The following 11 point defects in crystals that contain phosphorus were calculated with SCAN. The program was VASP 6.6.1. The table shows their maximum gap near the Fermi level and maximum atomic spin moment. A prior relaxation with r2SCAN provided the crystal structures.

| crystal | crystal structure | defect | max. gap near the Fermi level (eV) | max. spin moment of an atom (μB) |
|---|---|---|---|---|
| Al5AsP4 | Imm2 | P vacancy (site 1 of 2), cell of 29 atoms | 0.8 | 0.1 |
| Al3As2P | Imm2 | Ti-doped, cell of 30 atoms | 0.8 | 0.9 |
| CdP2 | Pna2_1 | P vacancy (site 1 of 2), cell of 23 atoms | 0.5 | 0.2 |
| SiP | – | Si-on-P antisite (site 1 of 3), sheet, cell of 36 atoms | 1.1 | 0.3 |
| MgSiP2O8 | Amm2 | P vacancy (site 2 of 2), cell of 23 atoms | 3.0 | 0.7 |
| Ga3AsP2 | Cm | Ga vacancy (site 4 of 6), cell of 35 atoms | 1.1 | 0.2 |
| YPO4 | I4_1/amd | Ge-doped, cell of 36 atoms | 6.2 | 0.1 |
| B6PN5 | R3 | O-doped, cell of 48 atoms | 2.8 | 0.4 |
| Al6PN5 | Cm | Al vacancy (site 2 of 6), cell of 35 atoms | 1.0 | 0.5 |
| BPO4 | I-4 | Sn-doped, cell of 30 atoms | 5.0 | 0.1 |
| Y2PF3 | Cmmm | Si-doped, cell of 24 atoms | 1.0 | 0.2 |

The table gives no sign of a clear link between the maximum gap near the Fermi level and the maximum atomic spin moment.